# Crystals of four elements: effective electron mass and band gap

For 15 crystals of four elements, the table gives effective electron mass and band gap. The values come from LAK calculations that I run in VASP. I relaxed the crystal structures beforehand with PBE+D3(BJ), a different method from the one behind these values. The column with the mean atomic mass needs no calculation beyond the formula.

```
crystal	structure	electron mass (mₑ)	band gap (eV)	mean atomic mass (u)
ZrGePb2O6	I4mm	0.31	3.3	67.4
ZrV2H2O6	P-3m1	1.51	3.1	26.5
ZrGePb2O6	Amm2	0.42	2.9	67.4
Bi4S4Br3Cl	Pm	0.47	2.5	103.3
Bi4S4BrCl3	Pm	0.60	2.4	95.9
ZrSnN2Cl2	C2/m	0.67	1.9	51.5
LiInNCl	R3m	0.23	1.7	42.8
GaAgH4O4	P2/m	0.38	1.4	24.6
SrGeCO	P3m1	0.18	1.4	47.1
Ga2In2Se3S	R3m	0.17	1.1	79.8
AgSbH4O4	P2/m	0.63	1.1	29.8
Hf3SnSe5S3	P3m1	0.55	1.1	95.4
BaGeCO	P3m1	0.16	0.9	59.5
Hf2SnSe3S3	Cm	0.52	0.8	89.9
PtSnSe2S2	Pm	0.70	0.6	89.3
```

Here the effective electron mass and the band gap seem unrelated, at least in any way the table makes clear. Of the crystals in the table, 3 contain hydrogen. Their mean effective electron mass is 0.84 mₑ, against 0.41 mₑ for the others. The effective electron mass is largest for ZrV2H2O6, at 1.51 mₑ, and smallest for BaGeCO, at 0.16 mₑ.